**Fermi velocity, density of states near the Fermi level and volume per atom for a set of crystals with the zinc-blende structure**

Below are 9 crystals with the zinc-blende structure. Their Fermi velocity, density of states near the Fermi level and volume per atom were calculated using revTPSS as implemented in VASP.

| crystal | mean Fermi velocity (×10⁵ m/s) | DOS within 0.2 eV of the Fermi level (states/eV per atom) | volume per atom (Å³) |
|---|---|---|---|
| MoC | 3.835 | 0.594 | 12.7 |
| NbN | 3.595 | 0.708 | 13.6 |
| PtSi | 9.717 | 0.398 | 19.4 |
| CuSe | 5.363 | 0.794 | 20.1 |
| NdO | 0.702 | 0.530 | 20.6 |
| PtGe | 9.611 | 0.420 | 21.5 |
| TaGe | 4.025 | 0.777 | 24.3 |
| GePb | 8.239 | 0.178 | 32.3 |
| ZrTe | 2.458 | 1.582 | 33.8 |

Across these crystals, the density of states near the Fermi level shows no clear trend with the volume per atom. The largest volume per atom belongs to ZrTe (33.8 Å³), the smallest volume per atom to MoC (12.7 Å³).